The following table holds the work function and density of states near the Fermi level of 11 films with (110) faces. All values come from calculations with PBE+rVV10L in VASP 6.6.1. Before these calculations, we relax the crystal structures with PBEsol.

| crystal | crystal structure | film | work function (eV) | DOS within 0.2 eV of the Fermi level (states/eV per atom) |
|---|---|---|---|---|
| W3Mo2(110) | C2/m | 12.6 Å | 4.35 | 0.7 |
| AlPt(110) | – | 13 Å, Al at the surface | 4.83 | 0.4 |
| CoNiSi4(110) | C2/m | 10.8 Å | 5.06 | 0.4 |
| WMo(110) | Cmme | 7.7 Å | 4.42 | 0.9 |
| MnAl2Pt3(110) | – | 13 Å, Mn at the surface | 4.75 | 0.5 |
| Au(110) | bcc | 11.5 Å | 5.22 | 0.3 |
| Al2GaPt3(110) | – | 13 Å, Ga at the surface | 4.78 | 0.4 |
| LuAlNiRe(110) | F-43m | 6.7 Å | 3.94 | 1.0 |
| Zr3Hf2C5(110) | – | 8 Å, Hf at the surface | 3.80 | 0.5 |
| Al2Pt3Ge(110) | – | 13 Å, Ge at the surface | 4.58 | 0.4 |
| MgNi2Sn(110) | Heusler | 8.6 Å | 4.16 | 0.6 |

Crystals with a higher density of states near the Fermi level mostly have a smaller work function. WMo(110) departs from this tendency. Its density of states near the Fermi level is higher than that of Zr3Hf2C5(110) (0.9 states/eV per atom against 0.5 states/eV per atom), but its work function is larger (4.42 eV against 3.80 eV).